### Work function, mean nearest-neighbour distance and density of states near the Fermi level of films that contain silicon

In this experiment 13 films that contain silicon were calculated with LDA in GPAW, and their work function, mean nearest-neighbour distance and density of states near the Fermi level are set out below.

| crystal | crystal structure | film | work function (eV) | mean nearest-neighbour distance (Å) | DOS within 0.2 eV of the Fermi level (states/eV per atom) |
|---|---|---|---|---|---|
| CoSi2(111) | fluorite | 15.3 Å | 5.3 | 2.28 | 0.459 |
| W3Si4Ge2(100) | C2/m | 17.8 Å | 4.9 | 2.54 | 0.316 |
| TiVSi4(001) | P2/c | 5.8 Å | 4.9 | 2.42 | 0.647 |
| NbNiSi(110) | half-Heusler | 5.9 Å | 4.8 | 2.35 | 0.583 |
| MoSiGe(001) | – | 8 Å, Ge at the surface | 4.6 | 2.58 | 0.582 |
| Si2GeC(11-20) | R3m | 8.3 Å | 4.6 | 2.00 | 0.295 |
| WSiGe(001) | Cmcm | 6.9 Å | 4.6 | 2.52 | 0.661 |
| SrZrSi2(100) | – | 9 Å, Zr at the surface | 4.4 | 2.68 | 1.255 |
| ZrPt4Si2Ge(100) | – | 7 Å, Zr at the surface | 4.3 | 2.43 | 0.375 |
| VW3Si3Ge2(100) | – | 12 Å, V at the surface | 4.1 | 2.49 | 0.477 |
| NbSiC2(10-10) | P6_3mc | 11.0 Å | 4.0 | 1.90 | 0.328 |
| AlMoSi(001) | – | 8 Å, Al at the surface | 3.5 | 2.57 | 0.730 |
| HfSi(100) | Pnma | 6.8 Å | 3.2 | 2.51 | 0.476 |

Ordering the crystals by mean nearest-neighbour distance does not bring the work function into any recognisable order.